Table entries give the minimum direct gap, electronic permittivity and maximum zone-centre phonon frequency without LO shift for 14 crystals of four elements. These values come from r2SCAN calculations carried out in the unnamed plane-wave code. The mean atomic mass requires no calculation of the crystal. It is fixed by the composition.

\begin{tabular}{lrrrr}
\hline
crystal & minimum direct gap (eV) & electronic relative permittivity & mean atomic mass (u) & max. phonon at Γ, no LO shift (cm⁻¹) \\
\hline
BaNa2SiTe4 (I-42m) & 1.4 & 5.4 & 90.22 & 346.65 \\
Ba3BPO3 (P6\_3/mmc) & 2.0 & 4.7 & 62.72 & 1201.57 \\
AlInAsP (Pmm2) & 1.6 & 9.1 & 61.92 & 399.33 \\
Ba3MgNb2O9 (P-3m1) & 3.5 & 4.5 & 51.07 & 786.20 \\
AlPSe2S2 (C2) & 2.1 & 5.2 & 46.67 & 531.70 \\
ScGaCu2S4 (I-42m) & 1.4 & 7.4 & 46.25 & 372.60 \\
MgSiAsP (I2\_12\_12\_1) & 1.6 & 8.2 & 39.57 & 463.55 \\
Na2BeSnS4 (I-4) & 2.9 & 4.4 & 37.74 & 513.15 \\
Sc2NbSbO8 (Cm) & 4.2 & 4.0 & 36.05 & 868.55 \\
Na2CuPS4 (I-4) & 2.5 & 5.0 & 33.59 & 514.44 \\
Sc2SiSnO7 (Cm) & 4.8 & 3.5 & 31.70 & 1075.51 \\
Sc3AlGaN5 (Imm2) & 1.5 & 8.0 & 30.16 & 701.09 \\
Ca2SiGeO6 (Fm-3m) & 3.0 & 3.7 & 27.69 & 918.58 \\
Li2MgZrO4 (I-4m2) & 3.9 & 3.7 & 24.18 & 546.38 \\
\hline
\end{tabular}

The minimum direct gap and the maximum zone-centre phonon frequency without LO shift tend to increase together. The tendency does not hold for Li2MgZrO4 and Ba3BPO3: Li2MgZrO4 has the larger minimum direct gap, 3.9 eV against 2.0 eV, but a lower maximum zone-centre phonon frequency without LO shift, 546.38 cm⁻¹ against 1201.57 cm⁻¹.

The 6 crystals that contain oxygen have a mean maximum zone-centre phonon frequency without LO shift of 899.47 cm⁻¹. For the others, the mean is 480.31 cm⁻¹. The maximum zone-centre phonon frequency without LO shift ranges from 346.65 cm⁻¹ for BaNa2SiTe4 to 1201.57 cm⁻¹ for Ba3BPO3.